Listed are 17 films with (110) faces with their surface energy, density of states near the Fermi level and work function, as calculated in VASP 6.6.1 with PBEsol.

<table>
<tr><th>crystal</th><th>crystal structure</th><th>film</th><th>surface energy (J/m²)</th><th>DOS within 0.2 eV of the Fermi level (states/eV per atom)</th><th>work function (eV)</th></tr>
<tr><td>InPd(110)</td><td>CsCl type</td><td>9.2 Å</td><td>0.9</td><td>0.4</td><td>4.570</td></tr>
<tr><td>NiCu(110)</td><td>C2/m</td><td>4.7 Å</td><td>2.5</td><td>1.3</td><td>4.451</td></tr>
<tr><td>TiC(110)</td><td>rock salt</td><td>4.6 Å</td><td>4.0</td><td>0.5</td><td>4.072</td></tr>
<tr><td>Nb2Au3(110)</td><td>I4/mmm</td><td>6.1 Å</td><td>1.9</td><td>0.8</td><td>4.545</td></tr>
<tr><td>W(110)</td><td>bcc</td><td>17.9 Å</td><td>3.5</td><td>0.6</td><td>4.923</td></tr>
<tr><td>CuAgO4(110)</td><td>Imma</td><td>4.1 Å</td><td>0.2</td><td>1.0</td><td>7.447</td></tr>
<tr><td>Ni3Sn4(110)</td><td>C2/m</td><td>7.6 Å</td><td>1.3</td><td>0.7</td><td>4.535</td></tr>
<tr><td>CoNiSi2(110)</td><td>P4/mmm</td><td>7.8 Å</td><td>1.0</td><td>0.6</td><td>4.873</td></tr>
<tr><td>LiCdAg2(110)</td><td>P4/mmm</td><td>9.1 Å</td><td>0.8</td><td>0.4</td><td>3.812</td></tr>
<tr><td>Co2Ag(110)</td><td>I4/mmm</td><td>7.5 Å</td><td>1.9</td><td>0.8</td><td>4.642</td></tr>
<tr><td>LaCeMg2(110)</td><td>Heusler</td><td>5.4 Å</td><td>0.8</td><td>3.0</td><td>3.470</td></tr>
<tr><td>RuOsB4(110)</td><td>Pmm2</td><td>7.3 Å</td><td>2.4</td><td>0.3</td><td>5.461</td></tr>
<tr><td>TiIn(110)</td><td>P4/mmm</td><td>10.5 Å</td><td>1.4</td><td>1.0</td><td>4.162</td></tr>
<tr><td>ZrTi2N3(110)</td><td>I4/mmm</td><td>4.4 Å</td><td>1.5</td><td>0.5</td><td>2.487</td></tr>
<tr><td>ZrTiSi2Ge2(110)</td><td>F222</td><td>6.5 Å</td><td>1.9</td><td>0.5</td><td>4.329</td></tr>
<tr><td>TiCu2AgW(110)</td><td>I4mm</td><td>5.7 Å</td><td>2.1</td><td>1.2</td><td>4.316</td></tr>
<tr><td>V2MnCo(110)</td><td>P4/mmm</td><td>6.1 Å</td><td>2.8</td><td>0.9</td><td>4.779</td></tr>
</table>

The surface energy ranged from 0.2 J/m² for CuAgO4(110) to 4.0 J/m² for TiC(110). In this set, surface energy and work function appeared unrelated.